Density, volume per atom and formation energy of crystals with the Heusler structure

For 10 crystals with the Heusler structure, the table gives density, volume per atom and formation energy. The values come from TPSS calculations run in VASP 6.6.1. Only the mean atomic mass is not calculated. It is fixed by the formula.

```
crystal	density (g/cm³)	volume per atom (Å³)	mean atomic mass (u)	formation energy (eV/atom)
HfVFe2	10.58	13.380	85	-0.1549
MnRh2Sn	10.36	15.206	95	-0.4859
MnNi2Sn	9.01	13.412	73	-0.2261
MnAg2Sn	8.95	18.065	97	0.1137
MnAlCo2	7.37	11.248	50	-0.3962
VBeFe2	7.02	10.144	43	-0.2400
MnAlNi2	7.00	11.815	50	-0.4145
VAlFe2	6.94	11.338	47	-0.4568
MnAlCu2	6.86	12.653	52	-0.1355
BeAlCo2	6.35	10.058	38	-0.4256
```

Crystals with a larger volume per atom mostly have a higher mean atomic mass as well. MnNi2Sn and HfVFe2 go against this: MnNi2Sn has the larger volume per atom of the two (13.412 Å³ against 13.380 Å³), yet its mean atomic mass is lower, 73 u against 85 u. Volume per atom ranges from 10.058 Å³ for BeAlCo2 up to 18.065 Å³ for MnAg2Sn.